Point defects in crystals that contain tin: gap between filled and empty levels and maximum atomic spin moment

Below are gap between filled and empty levels and maximum atomic spin moment of 11 point defects in crystals that contain tin. All values were calculated with HSE06 using the unnamed code. Geometry relaxation was done separately, with r2SCAN.

| crystal | crystal structure | defect | gap between filled and empty levels (eV) | max. spin moment of an atom (μB) |
|---|---|---|---|---|
| SnO2 | P4_2/mnm | Cr-doped, cell of 24 atoms | 2.2 | 1.878 |
| Cu2ZnSnS4 | I-4 | Mo-doped, cell of 40 atoms | 1.5 | 1.389 |
| Al2Ga2SnO8 | C2/m | Al vacancy, cell of 38 atoms | 1.3 | 0.699 |
| MgGeSnO5 | Amm2 | N-doped, cell of 48 atoms | 3.2 | 0.669 |
| Ge2SnN4 | P2_1/m | Sn vacancy, cell of 27 atoms | 1.4 | 0.651 |
| KSn2Cl5 | I4/mcm | 25% In | 1.2 | 0.275 |
| MgSnO3 | R-3 | 25% Al | 0.0 | 0.209 |
| Sn2O3 | – | Sb-doped, sheet, cell of 30 atoms | 1.0 | 0.189 |
| ZnSnO3 | R3c | Al-doped, cell of 40 atoms | 0.0 | 0.132 |
| CdSnO3 | R-3 | In-doped, cell of 40 atoms | 0.0 | 0.128 |
| Cu2ZnSnSe4 | I-4 | As-doped, cell of 40 atoms | 0.2 | 0.122 |

Where the gap between filled and empty levels is larger, the maximum atomic spin moment is usually larger too. N-doped MgGeSnO5 and Mo-doped Cu2ZnSnS4 go against this: N-doped MgGeSnO5 has the larger gap between filled and empty levels (3.2 eV against 1.5 eV), yet its maximum atomic spin moment is smaller, 0.669 μB against 1.389 μB. Likewise, As-doped Cu2ZnSnSe4 has a larger gap between filled and empty levels than MgSnO3 with 25% Al, with 0.2 eV against 0.0 eV, but a smaller maximum atomic spin moment, with 0.122 μB against 0.209 μB.